Below are calculated values of the elastic constant C33 and Poisson's ratio for 8 crystals of space group I-4 that contain oxygen. The method is MACE-MPA-0, and the program is MACE.

```
crystal    C33 (GPa)  Poisson's ratio
AgSnBO4           81           0.3896
BAsO4            109           0.1588
AgPbBO4           60           0.4068
LaTaSi2O8        200           0.3928
Zn4SiSnO8        143           0.3611
AlSbO4            31           0.2200
AgGeBO4          129           0.3533
AgSiBO4          172           0.3221
```

No clear link between the Poisson's ratio and the elastic constant C33 can be seen here.